## Calculated band gap, density and lattice parameter a of crystals of space group I4_1md

Calculated values of band gap, density and lattice parameter a are reported here for 6 crystals of space group I4_1md. They were obtained with VASP 6.6.1 at the HSE06 level. We note that the mean atomic mass follows from the composition and was not computed.

```json
[
  {"crystal": "ZrSnO4", "band gap (eV)": 4.1, "density (g/cm³)": 6.1, "a (Å)": 6.8000, "mean atomic mass (u)": 46},
  {"crystal": "Al2TeS2", "band gap (eV)": 3.6, "density (g/cm³)": 3.2, "a (Å)": 7.1010, "mean atomic mass (u)": 49},
  {"crystal": "TiSnO4", "band gap (eV)": 3.5, "density (g/cm³)": 5.7, "a (Å)": 6.6028, "mean atomic mass (u)": 38},
  {"crystal": "Ga2TeS2", "band gap (eV)": 3.1, "density (g/cm³)": 4.2, "a (Å)": 7.1400, "mean atomic mass (u)": 66},
  {"crystal": "Ga2TeSe2", "band gap (eV)": 2.7, "density (g/cm³)": 4.8, "a (Å)": 7.3504, "mean atomic mass (u)": 85},
  {"crystal": "HfPbO4", "band gap (eV)": 2.4, "density (g/cm³)": 9.5, "a (Å)": 6.8894, "mean atomic mass (u)": 75}
]
```

- In most cases, a crystal whose band gap is larger has a mean atomic mass that is lower.
- ZrSnO4 and TiSnO4 provide a counterexample. The band gap of ZrSnO4 is larger (4.1 eV against 3.5 eV), but the mean atomic mass of ZrSnO4 is higher (46 u against 38 u).
- ZrSnO4 shows the largest band gap of all entries, 4.1 eV. At the other end of the range lies HfPbO4, with 2.4 eV.